Calculated Poisson's ratio and elastic constant C12 of crystals of space group P4/mmm that contain nitrogen

Each row holds one of 13 crystals of space group P4/mmm that contain nitrogen, together with its Poisson's ratio and elastic constant C12. The values come from r2SCAN calculations run in the unnamed code.

```
crystal    Poisson's ratio  C12 (GPa)
TiInN2               0.281      122.6
Y2Sc5InN8            0.212      103.7
YScN2                0.195       83.9
YGaN2                0.226       63.5
ScAl2GaN4            0.199       31.7
YAlN2                0.197       67.9
TiNbCN               0.228      214.7
HfNbCN               0.235      214.2
TiTaCN               0.232      232.9
YInN2                0.230       73.7
Nb4CN3               0.284      294.5
Sc2InN3              0.223       78.3
HfV3N4               0.270      238.4
```

- At the top end of the elastic constant C12 range stands Nb4CN3 with 294.5 GPa. The bottom end is ScAl2GaN4 with 31.7 GPa.
- On the whole, elastic constant C12 follows Poisson's ratio: where the Poisson's ratio is higher, the elastic constant C12 tends to be higher.
- Against this tendency, YGaN2 has a higher Poisson's ratio than YScN2 (0.226 against 0.195) but a lower elastic constant C12 (63.5 GPa against 83.9 GPa).
- In the comparison of TiInN2 with TiTaCN, the tendency breaks down as well. The Poisson's ratio is higher for TiInN2 (0.281) than for TiTaCN (0.232), but the elastic constant C12 of TiInN2, 122.6 GPa, is lower than the 232.9 GPa found for TiTaCN.
- For TiNbCN the Poisson's ratio is 0.228, for YInN2 it is 0.230, almost the same. The elastic constant C12 differs clearly, with 214.7 GPa for TiNbCN and 73.7 GPa for YInN2.
- A mean elastic constant C12 of 239.1 GPa is found for the 4 crystals that contain carbon, and one of 96.0 GPa for all others.

As with any set of calculations of this kind, it remains open whether every crystal can be made. Some are known only on paper.